The table below lists the elastic constant C12 and minimum optical phonon frequency of 17 crystals of four elements, all calculated with rigid-ion Morse in LAMMPS 22 Jul 2025.

```
crystal       structure  C12 (GPa)  min. optical phonon at Γ (cm⁻¹)
Mg2TiSiO6            R3        148                              201
SrTiFe2O6            R3        130                              143
ZrTiCo2O6            R3        120                              142
Mg4SiSnO8           I-4         80                              102
BaSrTiO4           I4mm         76                              101
Ba4ZrSn3O12       Im-3m         95                              100
Ba2Zr2Ge3O12        R-3        147                               95
Ba2CaTi3O9       P4/mmm        135                               93
Sc2ZnGeO6         P-6m2        278                               83
Sr2ZrSnO6          P4mm         79                               81
BaSi3GeO9         P-6c2         58                               73
Sr3ZrTiO7          I4mm         64                               72
Sc2ZnSnO6         P-6m2        322                               66
Sc2CoSnO6         P-6m2        317                               66
Mg4GeSnO8          P3m1         95                              -99
SrMgTi2O6         Fm-3m        120                             -172
BaZrFe2O6        P4/mmm        191                             -185
```

In this set, no crystal exceeds Mg2TiSiO6 in minimum optical phonon frequency (201 cm⁻¹), and none falls below BaZrFe2O6 (-185 cm⁻¹). In this table, the minimum optical phonon frequency and the elastic constant C12 show no clear relation to each other.

One point about the table is easily missed by newcomers: a negative frequency denotes an imaginary one, and an imaginary frequency means the structure cannot be stable in this form. Not every crystal considered here need be one that can be made. Some exist only on paper, and calculations of this kind cannot settle the question.